**Computed minimum direct gap and effective electron mass for crystals that contain oxygen**

Using CP2K 2026.2 with LDA, the minimum direct gap and effective electron mass were calculated for 8 crystals that contain oxygen, and the results are collected below. The geometries were not optimised in these runs but taken from relaxations performed with PBE+D3(BJ). The mean atomic mass requires no calculation beyond the formula and is given for reference.

| crystal | structure | minimum direct gap (eV) | electron mass (mₑ) | mean atomic mass (u) |
|---|---|---|---|---|
| Na2Tl2Br2O | I4/mmm | 0.549 | 0.607 | 90.08 |
| Cs2Na2Br2O | I4/mmm | 0.605 | 0.351 | 69.66 |
| ZnCdSn2O4 | P4mm | 0.642 | 0.452 | 59.90 |
| MgSn3O4 | P4mm | 1.835 | 0.436 | 55.55 |
| K2Na2Br2O | I4/mmm | 0.964 | 0.337 | 42.85 |
| V2Mo2O11 | R-3m | 0.623 | 0.589 | 31.32 |
| YAgH4O4 | P2/m | 1.432 | 0.411 | 26.48 |
| V2O5 | Pmmn | 1.995 | 2.788 | 25.98 |

The largest minimum direct gap in the table belongs to V2O5 (1.995 eV). The smallest belongs to Na2Tl2Br2O (0.549 eV). Crystals with a higher mean atomic mass tend to have a smaller minimum direct gap. The tendency does not hold for MgSn3O4 compared with V2Mo2O11. Although the mean atomic mass of MgSn3O4 is higher, 55.55 u as opposed to 31.32 u, its minimum direct gap of 1.835 eV is larger than the 0.623 eV of V2Mo2O11. Separating the table into the 3 crystals that contain bromine and the rest gives mean values of minimum direct gap of 0.706 eV and 1.305 eV, respectively. Not all of the crystals considered here are necessarily obtainable, as calculations of this kind cannot show this. Some exist only as computed structures.